Table of effective hole mass, effective electron mass and minimum direct gap for crystals of space group Cm

For 16 crystals of space group Cm, we calculated the effective hole mass, effective electron mass and minimum direct gap with LDA, using SIESTA 5.4.2. The results are collected in the table. The structures used here come from an earlier relaxation with PBEsol, not with the method of the present calculations. Keep in mind that the mean atomic mass is given by the formula. It is not an output of the calculations.

```
crystal     hole mass (mₑ)  electron mass (mₑ)  mean atomic mass (u)  minimum direct gap (eV)
Mg5ZnO6                2.5                0.32                 23.57                      3.0
Mg5CdO6                2.7                0.32                 27.49                      2.3
AlGa2BN4               0.6                0.32                 29.16                      3.0
Al2Ga3BN6              0.8                0.29                 29.83                      3.2
GaAlN2                 0.6                0.26                 31.18                      3.1
Si9Ge                  0.2                0.26                 32.54                      0.8
Al2GaInO6              2.6                0.30                 33.45                      2.7
ZrTiO4                 1.7                1.78                 33.85                      2.9
YSc3GaN5               0.5                0.27                 36.35                      1.1
YSc2Ga3N6              0.7                0.43                 39.34                      1.1
NaLiAs2Se4             0.4                0.10                 61.96                      0.6
Al2In3SbP4             0.3                0.09                 64.41                      0.8
Ga5SbAs2P2             0.1                0.04                 68.22                      0.4
ZnCd2HgS4              0.5                0.10                 77.38                      0.4
Mn2CuBiSe4             1.3                0.89                 87.29                      0.7
Al2GaInSb4             0.1                0.03                 90.69                      0.4
```

With 1.78 mₑ, the effective electron mass of ZrTiO4 is the largest in this table. The effective electron mass of Al2GaInSb4, 0.03 mₑ, is the smallest. In most cases, the crystals whose effective hole mass is larger are also those whose effective electron mass is larger. Not every pair fits. Take Al2GaInO6 (effective hole mass 2.6 mₑ, effective electron mass 0.30 mₑ) and YSc2Ga3N6 (effective hole mass 0.7 mₑ, effective electron mass 0.43 mₑ): Al2GaInO6 has the larger effective hole mass, yet its effective electron mass is smaller. Averaged over the 4 crystals that contain oxygen, the effective electron mass comes to 0.68 mₑ. The other crystals average 0.26 mₑ.